Results for crystals of four elements: formation energy, density and mean nearest-neighbour distance

The values of formation energy, density and mean nearest-neighbour distance shown here for 9 crystals of four elements were obtained from calculations with rev-vdW-DF2, run in CP2K 2026.2. The mean atomic mass in the table comes from the formula of each crystal rather than from the calculations.

```
crystal       structure  formation energy (eV/atom)  density (g/cm³)  mean atomic mass (u)  mean nearest-neighbour distance (Å)
BaBiS2F          P4/nmm                     -1.9162             5.61                  85.9                                 2.67
Cs4Sn4BrCl11         Pm                     -1.6479             3.71                  73.8                                 2.92
ZrHfSnS6           P3m1                     -1.0482             4.91                  64.5                                 2.63
HfPtSe3S           P3m1                     -0.9726             7.69                 107.1                                 2.57
NbAlBi2Cl2         P2/m                     -0.3892             6.46                 101.5                                 2.70
ScGe4Bi3Te10         Pm                     -0.3085             6.23                 124.4                                 2.88
GeSnTeSe          P-6m2                     -0.1657             4.74                  99.5                                 2.79
Hg3SnTeS3          Pmm2                     -0.1649             8.06                 118.0                                 2.79
Sr3Zr3In2C2       P-4m2                     -0.0853             5.49                  79.0                                 2.60
```

As a rule, though not without exceptions, the density is higher for crystals whose mean atomic mass is higher. A departure from this pattern is seen for ScGe4Bi3Te10 and HfPtSe3S. Their mean atomic masses are 124.4 u and 107.1 u, so ScGe4Bi3Te10 has the higher mean atomic mass, but the densities are 6.23 g/cm³ and 7.69 g/cm³, so the density of ScGe4Bi3Te10 is lower. Density equals mean atomic mass over volume per atom. The atoms of ScGe4Bi3Te10 are heavier than those of HfPtSe3S, but they also take up more room, 33.122 Å³ compared with 23.131 Å³, and this is what makes ScGe4Bi3Te10 the less dense crystal. The comparison of GeSnTeSe with Sr3Zr3In2C2 also runs against the tendency. The mean atomic mass of GeSnTeSe is higher (99.5 u versus 79.0 u), but its density is lower (4.74 g/cm³ versus 5.49 g/cm³). Each atom in GeSnTeSe occupies more volume than in Sr3Zr3In2C2, 34.884 Å³ against 23.881 Å³. Since density is the mean atomic mass divided by this volume, the larger volume makes GeSnTeSe the less dense of the two despite its heavier atoms. Separating the table into crystals that contain sulfur and those that do not gives mean densities of 6.57 g/cm³ for the 4 in the first group and 5.33 g/cm³ for the rest. Of all the entries, Hg3SnTeS3 reaches the highest density and Cs4Sn4BrCl11 the lowest, with 8.06 g/cm³ and 3.71 g/cm³ respectively.